This table gives the change in volume per atom and distance to the site's neighbours for 10 point defects in crystals that contain tin. The values come from calculations with GFN1-xTB, done in tblite.

\begin{tabular}{lrrrr}
\hline
crystal & crystal structure & defect & change in volume (\%) & mean distance to neighbours (Å) \\
\hline
Si5Ge7Sn2 & R3m & Al-doped, cell of 42 atoms & 0.2 & 2.5000 \\
Si7Sn & Pmm2 & As-doped, cell of 32 atoms & -1.5 & 2.4925 \\
Ge7Sn & P3m1 & Al-doped, cell of 32 atoms & -1.4 & 2.4707 \\
Si3SnC4 & P3m1 & In-doped, cell of 32 atoms & 0.6 & 2.1716 \\
SiGe4Sn & P2\_1 & Bi-doped, cell of 36 atoms & 1.4 & 2.7271 \\
Ge2Sn & P3m1 & B-doped, cell of 24 atoms & -4.0 & 2.2543 \\
Si3Sn & Fmm2 & 12.5\% Ga & -0.4 & 2.5376 \\
Si5Ge3Sn2 & R3m & 11.1\% As & -0.6 & 2.5697 \\
Si3Ge5Sn2 & C2 & 20\% C & -13.3 & 2.0762 \\
GeSn & P3m1 & 6.25\% Bi & 0.7 & 2.7457 \\
\hline
\end{tabular}

The table shows a link between the two properties. A larger change in volume per atom mostly comes with a larger distance to the site's neighbours. The tendency fails for In-doped Si3SnC4 and As-doped Si7Sn. Of the two, In-doped Si3SnC4 has the larger change in volume per atom, with 0.6 % against -1.5 %. But the distance to the site's neighbours of In-doped Si3SnC4 is smaller: 2.1716 Å against 2.4925 Å. The distance to the site's neighbours of GeSn with 6.25% Bi is 2.7457 Å, the largest in the table. The distance to the site's neighbours of Si3Ge5Sn2 with 20% C is 2.0762 Å, the smallest.